This table gives the bulk moduli of 7 crystals of space group R3m. The values are results of calculations with r2SCAN in the unnamed plane-wave code. Unlike the other columns, the mean atomic mass requires no calculation. The formula determines it.

```
crystal   mean atomic mass (u)  bulk modulus (GPa)
Be3N2                     11.0                 220
InGaZnO4                  44.8                 181
ScAlMgO4                  22.9                 180
BaTiO3                    46.6                 115
NiSe                      68.8                 111
InGaP2                    61.6                  75
In2SbAs                  106.6                  49
```

The bulk modulus reaches its maximum for Be3N2 and its minimum for In2SbAs. The two values are 220 GPa and 49 GPa. The mean atomic mass and the bulk modulus tend to move in opposite directions. Where the mean atomic mass is higher, the bulk modulus is mostly lower. InGaZnO4 is an exception. Its mean atomic mass is higher than that of ScAlMgO4 (44.8 u against 22.9 u). Yet its bulk modulus, 181 GPa, is higher than that of ScAlMgO4, 180 GPa. The 3 crystals that contain indium have a mean bulk modulus of 102 GPa. For the others, the mean is 156 GPa.